## Calculated surface energy, mean nearest-neighbour distance and density of states near the Fermi level of films with (11-20) faces

Data: surface energy, mean nearest-neighbour distance and density of states near the Fermi level of 13 films with (11-20) faces, each value calculated in VASP 6.6.1 with PBE.

```
crystal         crystal structure    film  surface energy (J/m²)  mean nearest-neighbour distance (Å)  DOS within 0.2 eV of the Fermi level (states/eV per atom)
Sc4GaIn(11-20)              P-6m2   5.0 Å                    1.1                               2.9229                                                      1.860
FeCo(11-20)                  R-3m   6.3 Å                    2.3                               2.4276                                                      1.276
Ti2C(11-20)                  R-3m   4.6 Å                    2.9                               2.0368                                                      1.225
TiMoN2(11-20)               P-6m2   5.8 Å                    2.1                               2.0168                                                      0.866
AgW2(11-20)             CdI2 type  11.6 Å                    2.2                               2.6636                                                      0.837
Pd2BiSb(11-20)              P-6m2   6.3 Å                    0.7                               2.7052                                                      0.702
CdSiAs2(11-20)                R3m   6.2 Å                    0.3                               2.4332                                                      0.617
HfWC(11-20)                  P3m1   4.7 Å                    2.8                               2.1008                                                      0.582
PdTeSe(11-20)                P3m1   7.8 Å                    0.6                               2.5853                                                      0.523
TiNbCN(11-20)                 R3m   6.2 Å                    2.8                               2.0510                                                      0.450
MnCuSe2(11-20)               R-3m   5.6 Å                    0.6                               2.5118                                                      0.442
TaN(11-20)                WC type  10.3 Å                    3.1                               2.1745                                                      0.432
Cu(11-20)                     hcp   5.1 Å                    1.5                               2.4796                                                      0.387
```

For these crystals, the density of states near the Fermi level gives no clear indication of the mean nearest-neighbour distance.